Calculations with UPET at the PET-OMat-S level supply the change in volume per atom and substitution energy of the 12 silver-doped crystals assembled in the table.

```
crystal  crystal structure                                                               defect  change in volume (%)  substitution energy (eV)
KMgF3     cubic perovskite                                           Ag-doped, cell of 35 atoms                −0.741                     3.998
Mg2ZnO3              P-3m1                                           Ag-doped, cell of 24 atoms                 2.971                     3.491
HfTiC                 Cmmm                                           Ag-doped, cell of 24 atoms                 0.256                     2.831
Na3BiO4               P2/c                                           Ag-doped, cell of 32 atoms                 1.202                     2.740
InAs           zinc blende                                           Ag-doped, cell of 32 atoms                −0.801                     1.658
Pd2Si                P-62m                                           Ag-doped, cell of 27 atoms                 0.624                     1.482
ZnAl4Cu               I422                                           Ag-doped, cell of 24 atoms                 2.537                     0.609
AlCu                P4/mmm  Ag-doped, +1.5% biaxial strain in the (001) plane, cell of 32 atoms                 1.953                     0.586
Mg2Ge         antifluorite                                           Ag-doped, cell of 48 atoms                −0.067                     0.484
Cu2Sb               P4/nmm  Ag-doped, −1.5% biaxial strain in the (001) plane, cell of 24 atoms                 1.269                     0.415
Al2Cu            CdI2 type                                           Ag-doped, cell of 27 atoms                 1.622                     0.340
Au3Pt5              I4/mmm                                           Ag-doped, cell of 32 atoms                −0.104                    −0.176
```

No consistent connection between the substitution energy and the change in volume per atom emerges from these data. At one end of the range of changes in volume per atom stands Ag-doped Mg2ZnO3 with 2.971 %, at the other Ag-doped InAs with −0.801 %.